The values in the table are computed ones: the ionisation energy, minimum direct gap and electron affinity of 6 films that contain silicon, from r2SCAN+D3(BJ) runs in VASP 6.6.1. Before these calculations, the structures had already been relaxed with r2SCAN.

| crystal | crystal structure | film | ionisation energy (eV) | minimum direct gap (eV) | electron affinity (eV) |
|---|---|---|---|---|---|
| Li2SiO3(110) | Cmc2_1 | 4.7 Å | 5.896 | 4.5 | 1.38 |
| NaAlSi(100) | P4/nmm | 8.2 Å | 3.416 | 0.3 | 3.19 |
| Mg2Si(110) | antifluorite | 11.2 Å | 4.082 | 0.7 | 3.48 |
| SiGe3(010) | Imm2 | 6.5 Å, H-capped | 4.634 | 1.2 | 3.51 |
| SiO2(0001) | P3_221 | 12.7 Å | 8.700 | 4.5 | 4.22 |
| SiGeO4(001) | P-42_1m | 5.6 Å | 8.385 | 3.9 | 4.70 |

Sorted from the highest ionisation energy to the lowest ionisation energy, the list starts with SiO2(0001) at 8.700 eV and ends with NaAlSi(100) at 3.416 eV. If you compare two crystals from the table, the one with the higher ionisation energy usually also has the larger minimum direct gap. The tendency does not hold for SiGeO4(001) and Li2SiO3(110). The ionisation energy of SiGeO4(001) is higher, 8.385 eV compared with 5.896 eV, but its minimum direct gap, 3.9 eV, is smaller than that of Li2SiO3(110), 4.5 eV. For the 3 crystals that contain oxygen, the ionisation energy averages 7.660 eV, compared with 4.044 eV for all the others.